# Results for crystals of three elements: densities of states near the Fermi level

The table lists densities of states near the Fermi level for 13 crystals of three elements, calculated with LDA in GPAW 26.7.0. The calculations start from structures that had previously been relaxed with PBE+D3(BJ). The mean atomic mass in the table comes from the formula of each crystal rather than from the calculations.

```
crystal  structure  mean atomic mass (u)  DOS within 0.2 eV of the Fermi level (states/eV per atom)
In2BiSb       P4mm                 140.1                                                      0.290
PdPtTe2       C2/m                 139.2                                                      0.523
PtSnTe4       C2/m                 137.4                                                      0.449
NbPtTe4       P2/m                 133.1                                                      0.651
PdPtSe2       C2/m                 114.9                                                      0.561
LiPtSb3       I4mm                 113.5                                                      0.492
HfTeS        P-6m2                 112.7                                                      0.527
TaSnSe4       P2/m                 102.6                                                      0.448
ZrHfSe6         Pm                  92.9                                                      0.160
TaBiS4       P-6m2                  86.4                                                      0.747
CuSbSe2     Pmn2_1                  85.8                                                      0.305
NiRuCl6         C2                  46.6                                                      0.542
AlAuH4        Cmmm                  38.0                                                      0.064
```

Among these crystals, TaBiS4 has the highest density of states near the Fermi level, 0.747 states/eV per atom, and AlAuH4 has the lowest, 0.064 states/eV per atom. Sorting the crystals by density of states near the Fermi level does not bring any clear order into their mean atomic masses.